**Calculated density and volume per atom for crystals of two elements**

Using VASP 6.6.1 with vdW-DF-cx, density and volume per atom were calculated for 14 crystals of two elements. The table gives the results. The mean atomic mass is not a calculated result. It follows directly from the formula.

| crystal | structure | density (g/cm³) | volume per atom (Å³) | mean atomic mass (u) |
|---|---|---|---|---|
| Pt2W | Immm | 21.06 | 15.09 | 191 |
| FePt | CsCl type | 15.14 | 13.76 | 125 |
| CdI2 | R-3m | 5.70 | 35.55 | 122 |
| InMo | CsCl type | 9.95 | 17.58 | 105 |
| TaN | P-62m | 14.29 | 11.32 | 97 |
| HfN | WC type | 13.61 | 11.74 | 96 |
| CuAg | R-3m | 9.93 | 14.33 | 86 |
| Al2Pt | antifluorite | 8.02 | 17.20 | 83 |
| WS2 | R3m | 7.77 | 17.66 | 83 |
| TiAg | CsCl type | 7.63 | 16.94 | 78 |
| Cu3Sn | I4/mmm | 9.19 | 13.97 | 77 |
| NiGe | Pnma | 8.14 | 13.40 | 66 |
| Na2Se3 | Cmc2_1 | 3.90 | 24.10 | 57 |
| TiAl | P4/mmm | 3.91 | 15.90 | 37 |

The density mostly runs against the volume per atom here, with some exceptions. Pt2W and NiGe go against this: Pt2W has the larger volume per atom (15.09 Å³ against 13.40 Å³), yet its density is higher, 21.06 g/cm³ against 8.14 g/cm³. Density is mean atomic mass over volume per atom. For Pt2W the volume per atom is larger, but the mean atomic mass is 191 u against 66 u for NiGe. This heavier mass makes Pt2W the denser crystal. At 35.55 Å³, the volume per atom of CdI2 is the largest in the set, while TaN sits at the bottom with 11.32 Å³.